Point defects in crystals that contain hafnium: calculated change in volume per atom, density of states near the Fermi level and distance to the site's neighbours

For 8 point defects in crystals that contain hafnium, change in volume per atom, density of states near the Fermi level and distance to the site's neighbours were computed using PBEsol in VASP, and the results are collected below.

\begin{tabular}{lrrrrr}
\hline
crystal & crystal structure & defect & change in volume (\%) & DOS within 0.4 eV of the Fermi level (states/eV per atom) & mean distance to neighbours (Å) \\
\hline
HfTa2C3 & P2/m & 16.7\% Si & 8.743 & 0.30 & 2.51 \\
HfNb2CN2 & P-3m1 & 25\% Zr & 2.226 & 0.33 & 2.30 \\
Hf2SiC & Imm2 & O-doped, cell of 32 atoms & 1.361 & 0.60 & 2.13 \\
Hf4C3N & R-3m & B-doped, cell of 32 atoms & 0.644 & 0.16 & 2.32 \\
Zr3HfN4 & C2/m & 6.25\% C & 0.541 & 0.32 & 2.26 \\
Hf2Ta3C5 & R-3m & 6.67\% O & 0.173 & 0.26 & 2.36 \\
HfTiN2 & P-3m1 & 11.1\% Ta & -0.449 & 0.37 & 2.23 \\
ZrHfN2 & P-3m1 & 11.1\% Ta & -0.464 & 0.32 & 2.24 \\
\hline
\end{tabular}

The density of states near the Fermi level ranges from 0.16 states/eV per atom for B-doped Hf4C3N to 0.60 states/eV per atom for O-doped Hf2SiC. In general, the distance to the site's neighbours falls as the density of states near the Fermi level rises, with a few departures. Compare HfTa2C3 with 16.7% Si with B-doped Hf4C3N. The density of states near the Fermi level of HfTa2C3 with 16.7% Si is 0.30 states/eV per atom, that of B-doped Hf4C3N 0.16 states/eV per atom, and yet the distance to the site's neighbours of HfTa2C3 with 16.7% Si (2.51 Å) is larger than that of B-doped Hf4C3N (2.32 Å).